Here are 6 crystals with the cubic perovskite structure, each with its effective electron mass, volume per atom and density. None of these numbers is measured. They come from PW91 calculations that I ran in GPAW.

| crystal | electron mass (mₑ) | volume per atom (Å³) | density (g/cm³) |
|---|---|---|---|
| BaSnO3 | 0.135 | 14.49 | 6.97 |
| BaZrO3 | 0.500 | 15.02 | 6.12 |
| CsCdF3 | 0.411 | 18.65 | 5.38 |
| BaLiF3 | 0.591 | 13.20 | 5.07 |
| CsCdBr3 | 0.144 | 35.14 | 4.58 |
| CsPbBr3 | 0.221 | 43.18 | 4.46 |

If I sort the table by volume per atom, CsPbBr3 comes out on top at 43.18 Å³ and BaLiF3 at the bottom at 13.20 Å³. As a rule of thumb, the density and the volume per atom pull in opposite directions here: where the density is higher, the volume per atom tends to be smaller. The tendency does not hold for BaZrO3 compared with BaLiF3. Although the density of BaZrO3 is higher (6.12 g/cm³ against 5.07 g/cm³), its volume per atom, 15.02 Å³, is larger than the 13.20 Å³ of BaLiF3. BaZrO3 has the larger volume per atom, yet it is denser than BaLiF3. The reason is that its atoms are heavier on average, 55.3 u against 40.3 u. Density is the mean atomic mass divided by the volume per atom, so the heavier atoms more than make up for the extra room. The 3 crystals that contain caesium average 32.32 Å³ in volume per atom. The remaining ones average 14.24 Å³.